Calculated elastic constant C33, Young's modulus and elastic constant C12 of crystals that contain aluminium

For 9 crystals that contain aluminium I ran PBE+D3(BJ) calculations in CP2K 2026.2. The table shows the resulting elastic constant C33, Young's modulus and elastic constant C12.

| crystal | C33 (GPa) | Young's modulus (GPa) | C12 (GPa) |
|---|---|---|---|
| LiAlTe2 (R3m) | 51.4 | 40.31 | 27 |
| AlInBi2 (P3m1) | 78.1 | 45.62 | 30 |
| Al2GaSb3 (P3m1) | 105.6 | 77.20 | 33 |
| Al3As2N (I-4m2) | 109.3 | 123.71 | 52 |
| AlIn2As3 (P3m1) | 113.5 | 75.97 | 39 |
| Al3As2P (P3m1) | 153.6 | 110.19 | 48 |
| AlInS3 (P6_3/mmc) | 163.9 | 86.68 | 82 |
| AlP (wurtzite) | 178.4 | 119.76 | 60 |
| Al2GaN3 (I-4m2) | 271.3 | 287.12 | 47 |

In general, the Young's modulus and the elastic constant C33 go up together here. Where the Young's modulus is higher, the elastic constant C33 tends to be higher too. I'd point to Al3As2N and AlInS3 as one exception. The Young's modulus is 123.71 GPa for Al3As2N and 86.68 GPa for AlInS3, while the elastic constant C33 is 109.3 GPa for Al3As2N and 163.9 GPa for AlInS3, so the elastic constant C33 of Al3As2N is lower despite its higher Young's modulus.